This table covers 6 crystals of space group I4/mmm that contain chlorine. It gives their band gaps, calculated with LDA. The program was FLEUR. The geometries come from an earlier relaxation with PBE. The mean atomic mass is not a calculated result. It follows from the formula. Band gaps calculated with LDA are usually smaller than measured ones.

```json
[
  {"crystal": "Cu3AuCl4", "band gap (eV)": 0.0, "mean atomic mass (u)": 66.18},
  {"crystal": "Ag3AuCl4", "band gap (eV)": 0.0, "mean atomic mass (u)": 82.80},
  {"crystal": "CdPb2Cl6", "band gap (eV)": 1.8, "mean atomic mass (u)": 82.17},
  {"crystal": "CaPb2Cl6", "band gap (eV)": 2.2, "mean atomic mass (u)": 74.13},
  {"crystal": "Na4Li2CdCl8", "band gap (eV)": 3.8, "mean atomic mass (u)": 33.46},
  {"crystal": "Na2Li4CdCl8", "band gap (eV)": 3.9, "mean atomic mass (u)": 31.32}
]
```

Same mean atomic mass, nearly: 82.80 u for Ag3AuCl4, 82.17 u for CdPb2Cl6. The band gap, however, is 0.0 eV and 1.8 eV. In most cases a higher mean atomic mass goes with a smaller band gap. This is a tendency, not a law.

Compare CdPb2Cl6 and Cu3AuCl4. The mean atomic mass of CdPb2Cl6 is higher: 82.17 u against 66.18 u. But its band gap is larger: 1.8 eV against 0.0 eV. The mean band gap is 3.2 eV for the 3 crystals that contain cadmium, and 0.7 eV for the rest.